The maximum atomic spin moment and work function of films that contain vanadium

Below you will find 15 films that contain vanadium. Their maximum atomic spin moment and work function were calculated with r2SCAN, and the unnamed code was the program used. One detail to keep in mind is that the crystal structures were relaxed with PBEsol before these calculations were made.

\begin{tabular}{lrrrr}
\hline
crystal & crystal structure & film & max. spin moment of an atom (μB) & work function (eV) \\
\hline
VMnO4(100) & Cmmm & 12.6 Å & 2.670 & 6.6 \\
VWO4(100) & Cmmm & 13.2 Å & 1.369 & 4.7 \\
Nb2VWO8(010) & Cmm2 & 3.4 Å & 1.884 & 4.8 \\
HfVO4(001) & P2\_1 & 14.9 Å & 0.904 & 2.9 \\
Sr2VO4(001) & I4/mmm & 6.3 Å & 0.758 & 2.0 \\
V2SeO3(100) & – & 9 Å, Se at the surface & 1.170 & 5.4 \\
HfVSe4(001) & P2\_1/c & 11.9 Å & 1.639 & 5.4 \\
VWMo3C5(010) & – & 14 Å, V at the surface & 0.754 & 4.3 \\
SrVPbO4(001) & – & 13 Å, Pb at the surface & 0.793 & 3.0 \\
VTl2CS(11-20) & P-6m2 & 6.9 Å & 1.023 & 3.4 \\
TiVO4(100) & P-42\_1m & 6.8 Å & 1.243 & 5.5 \\
ZrVSe4(010) & Pc & 12.6 Å & 1.649 & 5.5 \\
VO2(100) & P4\_2/mnm & 11.3 Å & 1.061 & 6.0 \\
SrCaVO4(001) & – & 13 Å, Ca at the surface & 0.749 & 2.8 \\
NbVO4(110) & I4\_1md & 9.4 Å & 1.474 & 5.7 \\
\hline
\end{tabular}

As a general pattern, the maximum atomic spin moment tends to be larger where the work function is larger. Some crystals may not follow it. Looking closely, VO2(100) and Nb2VWO8(010) do not fit the pattern. The work function is 6.0 eV for VO2(100) and 4.8 eV for Nb2VWO8(010), while the maximum atomic spin moment is 1.061 μB for VO2(100) and 1.884 μB for Nb2VWO8(010), so the maximum atomic spin moment of VO2(100) is smaller. Of the crystals listed, 3 contain strontium. Their mean maximum atomic spin moment is 0.767 μB, while the others have a mean of 1.403 μB.